Crystals that contain barium: minimum optical phonon frequency, elastic constant C11, volume per atom and elastic constant C44

Each row is one of 12 crystals that contain barium, with its calculated minimum optical phonon frequency, elastic constant C11, volume per atom and elastic constant C44. The method was rigid-ion Morse, and the program was LAMMPS.

```
crystal	min. optical phonon at Γ (cm⁻¹)	C11 (GPa)	volume per atom (Å³)	C44 (GPa)
Ba4SrO5 (I4/m)	89	126.65	20.04	18.6
BaCaO2 (P-6m2)	129	110.02	16.88	32.4
Ba6SiSnO10 (I-42m)	57	87.67	17.94	41.0
BaFe2SnO6 (R3)	116	279.11	12.21	53.4
Ba2CaTi3O9 (P-3m1)	87	313.51	12.37	75.0
Ba2SrZr3O9 (P4/mmm)	70	383.07	14.64	77.8
Ba2ZrSnO6 (Fm-3m)	112	307.66	14.40	90.0
Ba3Zr2TiO9 (P4/mmm)	83	332.16	14.17	94.2
BaZrAl2O6 (P4/mmm)	-144	229.98	10.56	106.5
Ba3Zr2SnO9 (P-3m1)	104	296.40	14.52	107.8
BaSrGe2O6 (P4/mmm)	134	264.88	11.62	156.5
Ba2TiSiO6 (Fm-3m)	123	167.54	12.05	156.8
```

Crystals with a larger volume per atom tend to have a lower elastic constant C44. One exception is Ba3Zr2SnO9. Its volume per atom is larger than that of BaFe2SnO6, 14.52 Å³ against 12.21 Å³. Yet its elastic constant C44 is higher, 107.8 GPa against 53.4 GPa. Compare BaFe2SnO6 (volume per atom 12.21 Å³, elastic constant C44 53.4 GPa) with Ba2TiSiO6 (volume per atom 12.05 Å³, elastic constant C44 156.8 GPa). The volume per atom is nearly equal, the elastic constant C44 is not. Ba2TiSiO6 has the highest elastic constant C44 in the table, 156.8 GPa. Ba4SrO5 has the lowest elastic constant C44, 18.6 GPa.

The table lists imaginary frequencies as negative numbers. A structure with such a mode is not stable as given. Not every crystal here is known to be makeable. Calculations of this kind cannot tell, and some exist only on paper.